### Lattice parameter c, density and volume per atom of crystals with the rutile structure

Below you will find 14 crystals with the rutile structure, together with their lattice parameter c, density and volume per atom. These numbers were calculated using VASP 6.6.1 and PBE.

```
crystal  c (Å)  density (g/cm³)  volume per atom (Å³)
MgH2      3.01            1.430                 10.19
NiF2      3.12            4.642                 11.53
VF2       3.29            3.854                 12.77
PdF2      3.50            5.664                 14.11
Ag2B      3.66            7.949                 15.77
CdF2      3.57            5.161                 16.13
Hf2C      3.35           12.426                 16.44
CaF2      3.59            2.628                 16.45
Hg2B      3.40           11.783                 19.35
RuSe2     3.86            6.953                 20.62
GeS2      3.46            3.628                 20.86
ZnCl2     3.54            3.328                 22.67
SrCl2     4.50            2.557                 34.32
PbCl2     4.46            4.463                 34.49
```

Of the crystals in the table, PbCl2 has the largest volume per atom, at 34.49 Å³, and MgH2 has the smallest, at 10.19 Å³. The volume per atom and the lattice parameter c tend to rise together in this table, although not without exception. Compare GeS2 with Ag2B. Although GeS2 has the larger volume per atom of the two (20.86 Å³ and 15.77 Å³), its lattice parameter c of 3.46 Å is smaller than the 3.66 Å of Ag2B. Splitting the table in two is useful here: the 3 crystals that contain chlorine average 30.49 Å³ in volume per atom, and the others average 15.84 Å³.